This table holds calculated distance to the site's neighbours, maximum gap near the Fermi level and change in volume per atom of 10 point defects in crystals that contain zinc. Method: r2SCAN+SOC, program: unnamed code.

```
crystal     crystal structure                      defect  mean distance to neighbours (Å)  max. gap near the Fermi level (eV)  change in volume (%)
Cu2ZnSnSe4              I-42m  Ga-doped, cell of 40 atoms                             2.45                                0.34                  2.00
ZnGeAs2                 I-42d  Te-doped, cell of 32 atoms                             2.68                                0.38                  2.76
Cu2ZnSnS4                 I-4  Ti-doped, cell of 40 atoms                             2.31                                0.80                 -1.05
ZnO                  wurtzite  Se-doped, cell of 36 atoms                             2.25                                0.96                  2.52
Zn2GeSnN4                  Pc  Ga-doped, cell of 32 atoms                             1.94                                1.24                  0.22
Zn2Si2As3P                 C2  Te-doped, cell of 32 atoms                             2.63                                1.27                  2.61
ZnTe              zinc blende                    12.5% Cd                             2.78                                1.35                  2.82
ZnGeP2                  I-42d  Cd-doped, cell of 40 atoms                             2.51                                1.44                  1.24
ZnSnO3                    R-3                    7.14% Ta                             2.01                                2.25                  0.57
ZnGeO3                    R3c  In-doped, cell of 40 atoms                             2.12                                2.40                  3.55
```

The largest maximum gap near the Fermi level belongs to In-doped ZnGeO3 (2.40 eV), the smallest to Ga-doped Cu2ZnSnSe4 (0.34 eV). No clear trend links the maximum gap near the Fermi level to the distance to the site's neighbours in these crystals. 3 crystals here contain oxygen. Their maximum gap near the Fermi level averages 1.87 eV, against 0.97 eV for the others.